**Computed mean nearest-neighbour distance, density of states near the Fermi level and density of crystals that contain tungsten**

Here are 19 crystals that contain tungsten. For each one we give the mean nearest-neighbour distance, density of states near the Fermi level and density, calculated with r2SCAN in VASP 6.6.1.

```
crystal               mean nearest-neighbour distance (Å)  DOS within 0.2 eV of the Fermi level (states/eV per atom)  density (g/cm³)
PtIrWMo (Pmm2)                                     2.7409                                                       0.47            18.43
WMo (Cmm2)                                         2.7372                                                       0.50            14.67
WMo2 (CdI2 type)                                   2.7303                                                       0.49            13.24
TiW (Cmm2)                                         2.7178                                                       1.27            11.85
CrW7 (C2/m)                                        2.6939                                                       0.45            18.23
HfWSi (half-Heusler)                               2.6642                                                       0.95            11.13
Ru2W (cubic Laves)                                 2.6380                                                       1.23            14.60
Ta2WSi4Ge (Pmm2)                                   2.6129                                                       0.45             9.78
TiW3 (Ama2)                                        2.5955                                                       0.84            15.39
WSiAs (P4/nmm)                                     2.5657                                                       0.48            10.28
NbWSi2 (Pmc2_1)                                    2.5136                                                       0.60             9.38
RuWSi (half-Heusler)                               2.5032                                                       0.11            10.76
TaWMoP3 (Amm2)                                     2.4735                                                       0.42            10.28
TaCo6W (P-6m2)                                     2.4603                                                       0.91            13.04
TiNbWC3 (P3m1)                                     2.1869                                                       0.36             9.43
VWN2 (Pmm2)                                        2.1167                                                       0.48            11.61
WMoN (I-4m2)                                       2.1035                                                       0.59            13.49
TiVWN3 (Imm2)                                      2.0645                                                       0.58             9.45
WO (Pm-3m)                                         2.0638                                                       0.79            14.16
```

TiW has the highest density of states near the Fermi level in the table, at 1.27 states/eV per atom. RuWSi has the lowest density of states near the Fermi level, at 0.11 states/eV per atom. In this table, the density of states near the Fermi level and the density show no clear relation.